Below are the maximum shift of a host atom and defect formation energy of 10 arsenic interstitials. All values were calculated with PET-OMat-S using UPET.

| crystal | crystal structure | defect | max. shift of a host atom (Å) | defect formation energy (eV) |
|---|---|---|---|---|
| NaMgAs | P4/nmm | As interstitial, −2.4% biaxial strain in the (001) plane, cell of 25 atoms | 0.864 | 1.9 |
| Al4SbAs2P | Pm | As interstitial, cell of 33 atoms | 0.872 | 2.5 |
| Al4AsP3 | R3m | As interstitial, cell of 49 atoms | 0.872 | 3.4 |
| Al6SbAs5 | P3m1 | As interstitial, cell of 37 atoms | 0.945 | 2.6 |
| Al4As3P | Amm2 | As interstitial, cell of 65 atoms | 1.153 | 3.1 |
| BaTi2As2O | P4/mmm | As interstitial, cell of 25 atoms | 1.173 | 1.5 |
| AlGa3As3P | Amm2 | As interstitial, cell of 33 atoms | 1.328 | 3.2 |
| In3AsP2 | Pmm2 | As interstitial, cell of 25 atoms | 1.368 | 2.6 |
| AlAs | wurtzite | As interstitial, cell of 37 atoms | 1.391 | 3.8 |
| In3SbAs2 | P3m1 | As interstitial, cell of 25 atoms | 2.424 | 1.9 |

Maximum shift of a host atom ranges from 0.864 Å for the As interstitial in NaMgAs to 2.424 Å for the As interstitial in In3SbAs2. Across the table, knowing the defect formation energy of a crystal says little about its maximum shift of a host atom.

The defects are neutral, and their energies are for atoms exchanged with the pure elements.